# Computed elastic constant C12 and Young's modulus of crystals of space group R3m

For 6 crystals of space group R3m we compute the elastic constant C12 and Young's modulus with PBE+D4 in CP2K. The table gives the values.

| crystal | C12 (GPa) | Young's modulus (GPa) |
|---|---|---|
| BiSbSe3 | 25 | 66.49 |
| InSbSe3 | 35 | 47.55 |
| MgZnSe2 | 40 | 51.01 |
| GaBP2 | 45 | 199.53 |
| Al2AsP | 50 | 113.60 |
| ZnSiN2 | 115 | 233.96 |

ZnSiN2 has the highest Young's modulus in the table (233.96 GPa), and InSbSe3 has the lowest Young's modulus (47.55 GPa). Crystals with a higher Young's modulus mostly have a higher elastic constant C12 as well.

A case that does not fit is the comparison of BiSbSe3 (Young's modulus 66.49 GPa, elastic constant C12 25 GPa) with InSbSe3 (Young's modulus 47.55 GPa, elastic constant C12 35 GPa), where the higher Young's modulus is accompanied by a lower elastic constant C12. The mean Young's modulus is 55.02 GPa among the 3 crystals that contain selenium and 182.36 GPa among the others.